# Volume per atom and degree of spin polarisation near the Fermi level of crystals that contain bismuth

For this table I ran VASP with PBEsol on 11 crystals that contain bismuth and took their volume per atom and degree of spin polarisation near the Fermi level from the output. The mean atomic mass I list is simply worked out from the formula of each crystal.

```
crystal        structure  volume per atom (Å³)  mean atomic mass (u)  degree of spin polarisation (%)
DyPtBi      half-Heusler                24.666                   189                            93.45
TmNiBi      half-Heusler                21.771                   146                            88.19
BaCaMn2Bi4          P4mm                28.411                   140                            15.27
Co3Cu3Bi2           Amm2                14.729                    98                            63.08
MgMnBi      half-Heusler                22.788                    96                            77.88
MnBiSeS             P3m1                20.206                    94                            23.85
Cr3GaFe3Bi            Pm                13.003                    75                            26.85
Na2Mn2BiAs          P4mm                21.925                    73                            19.62
InCo6BiN2         P4/mmm                11.380                    71                            57.28
ScFeBi2O6           C2/m                12.673                    61                            77.73
Cr2AuBiO6           Pmm2                12.073                    61                            99.23
```

There is no pattern I can make out linking degree of spin polarisation near the Fermi level to volume per atom for these crystals. If I take only the 4 crystals that contain manganese, the degree of spin polarisation near the Fermi level averages 34.16 %. The others average 72.26 %. The degree of spin polarisation near the Fermi level ranges from 15.27 % for BaCaMn2Bi4 up to 99.23 % for Cr2AuBiO6. With a degree of spin polarisation near the Fermi level of 77.88 %, MgMnBi is close to ScFeBi2O6 at 77.73 %. Their volumes per atom, though, are 22.788 Å³ and 12.673 Å³.